Table of substitution energy, change in volume per atom and distance to the site's neighbours for point defects in crystals that contain nitrogen

Below you find the substitution energy, change in volume per atom and distance to the site's neighbours of 7 point defects in crystals that contain nitrogen. None of these values were measured. They were calculated with r2SCAN in VASP 6.6.1.

| crystal | crystal structure | defect | substitution energy (eV) | change in volume (%) | mean distance to neighbours (Å) |
|---|---|---|---|---|---|
| Si3N4 | P6_3/m | Al-doped, cell of 28 atoms | 1.42 | 1.64 | 1.828 |
| Ti4CN3 | R-3m | B-doped, cell of 32 atoms | 1.13 | 0.70 | 2.157 |
| Zr4Ti4N5 | P-4m2 | V-doped, cell of 26 atoms | 0.71 | -0.16 | 2.192 |
| ZrTiCN | R3m | B-doped, cell of 32 atoms | 1.14 | 0.73 | 2.276 |
| MoN | P6_3mc | Ag-doped, cell of 32 atoms | 4.09 | 1.62 | 2.322 |
| Zr2HfN3 | P-3m1 | Pb-doped, cell of 24 atoms | 6.86 | 3.60 | 2.478 |
| Zr4Ni2N | Fd-3m | Ti-doped, cell of 28 atoms | 0.00 | -1.47 | 2.557 |

Now compare the change in volume per atom with the substitution energy. Crystals with a larger change in volume per atom mostly have a higher substitution energy as well. This is a tendency, not a strict rule. Here is one exception. The change in volume per atom of Al-doped Si3N4 is 1.64 %, and that of Ag-doped MoN is 1.62 %. So Al-doped Si3N4 has the larger change in volume per atom. But the substitution energy of Al-doped Si3N4 is lower: 1.42 eV, compared with 4.09 eV for Ag-doped MoN. Let us start with the substitution energy. Pb-doped Zr2HfN3 has the highest substitution energy in the table, at 6.86 eV. Ti-doped Zr4Ni2N has the lowest, at 0.00 eV. The table contains 3 crystals that contain titanium. For these, the mean substitution energy comes to 0.99 eV. For all others it comes to 3.09 eV. We treat only neutral defects. The defect energies are given for exchange of atoms with the pure elements.